### Results: band gaps of crystals of space group Cmmm that contain tellurium

For 11 crystals of space group Cmmm that contain tellurium, we calculated the band gaps with r2SCAN in VASP, and the results are collected below. Before these calculations, all structures had been relaxed using PBE. The mean atomic mass is not a calculated result. It follows directly from the chemical formula.

| crystal | mean atomic mass (u) | band gap (eV) |
|---|---|---|
| Li3SbTe4 | 81.62 | 0.000 |
| NbTeO | 78.83 | 0.000 |
| TiTeO4 | 39.91 | 0.877 |
| Ga4Te3S | 86.72 | 0.233 |
| In4Te3S | 109.27 | 0.308 |
| Ge3SnTe4 | 105.88 | 0.000 |
| W2TeO9 | 53.27 | 0.930 |
| Al2TeO6 | 30.84 | 0.934 |
| HfTeO4 | 61.68 | 1.562 |
| GeTeO4 | 44.04 | 0.743 |
| GeSnTe4 | 116.96 | 0.000 |

Broadly speaking, crystals whose mean atomic mass is higher mostly have a smaller band gap. This does not hold for In4Te3S and NbTeO. The mean atomic mass of In4Te3S is higher (109.27 u against 78.83 u), but its band gap of 0.308 eV is larger than the 0.000 eV of NbTeO. The mean band gap is 0.841 eV for the 6 crystals that contain oxygen and 0.108 eV for all the others.